For 12 crystals that contain nitrogen, the formation energy, maximum zone-centre phonon frequency without LO shift and bulk modulus were calculated with PET-OMat-S using UPET. The results are tabulated below.

| crystal | structure | formation energy (eV/atom) | max. phonon at Γ, no LO shift (cm⁻¹) | bulk modulus (GPa) |
|---|---|---|---|---|
| ZrHfTiN3 | I4mm | -1.780 | 596.9 | 248.55 |
| ZrTi2CN2 | I4mm | -1.482 | 643.3 | 245.25 |
| Hf3Nb5N8 | Pmm2 | -1.337 | 640.1 | 295.32 |
| TaNbV2N4 | Pm | -1.157 | 708.0 | 329.90 |
| ScAl2GaN4 | R3m | -1.074 | 737.8 | 222.17 |
| ZrCrN2 | P-6 | -0.894 | 662.2 | 199.82 |
| HfCr2N3 | I4/mmm | -0.890 | 624.5 | 199.82 |
| Ti3WCN | Imm2 | -0.827 | 682.1 | 185.78 |
| ScAlIn2N4 | Cm | -0.700 | 622.4 | 136.65 |
| Al3In3PN5 | P3m1 | -0.454 | 710.7 | 127.63 |
| FeCoN | Pmn2_1 | -0.024 | 561.4 | 224.79 |
| In2SN | R-3m | 0.022 | 205.9 | 88.83 |

Across the table, the bulk modulus ranged from 88.83 GPa for In2SN to 329.90 GPa for TaNbV2N4. The formation energy mostly fell as the bulk modulus rose across the table. Against this, FeCoN had a higher bulk modulus than Ti3WCN (224.79 GPa and 185.78 GPa), while its formation energy was higher (-0.024 eV/atom and -0.827 eV/atom). The bulk modulus hardly differed between ScAl2GaN4 (222.17 GPa) and FeCoN (224.79 GPa), while the formation energy did: -1.074 eV/atom against -0.024 eV/atom. For the 3 entries that contain indium, the mean bulk modulus came to 117.70 GPa. For the others it came to 239.04 GPa.